### Point defects in crystals that contain indium: calculated distance to the site's neighbours and change in volume per atom

For 13 point defects in crystals that contain indium I computed distance to the site's neighbours and change in volume per atom at the SevenNet-0+D3(BJ) level in SevenNet 0.13.0. The table gives the values.

```
crystal,crystal structure,defect,mean distance to neighbours (Å),change in volume (%)
GaInSe2,R3m,"I-doped, +2% biaxial strain in the (0001) plane, cell of 28 atoms",2.83,1.01
GaIn2AsP2,Cc,25% Sn,2.58,0.13
Ga3InN4,P6_3mc,"Ge-doped, cell of 32 atoms",1.92,0.07
Al2InN3,P3m1,11.1% Sn,2.06,-0.04
AlGaIn2N4,I-4,"Ge-doped, cell of 32 atoms",1.90,-0.31
AlGa5In2Se8,P3m1,"Si-doped, cell of 64 atoms",2.42,-0.44
Ga3InTeSe3,P3m1,"Bi-doped, cell of 32 atoms",2.93,-0.59
Ga2InAs2P,P3m1,5.56% S,2.52,-0.68
InSe,P6_3/mmc,"Zr-doped, cell of 32 atoms",2.63,-0.81
AlIn5Sb6,Cm,20% Cd,2.80,-0.90
In2TeSe,P-6m2,25% As,2.64,-1.04
In5Sb4As,I-4m2,10% Ti,2.68,-1.69
InF3,R-3c,12.5% Sn,2.02,-3.60
```

I find the largest distance to the site's neighbours for Bi-doped Ga3InTeSe3 (2.93 Å) and the smallest for Ge-doped AlGaIn2N4 (1.90 Å). I see no clear relation between the distance to the site's neighbours and the change in volume per atom in this table. A pair with similar distance to the site's neighbours but distinct change in volume per atom is Al2InN3 with 11.1% Sn (2.06 Å, -0.04 %) and InF3 with 12.5% Sn (2.02 Å, -3.60 %).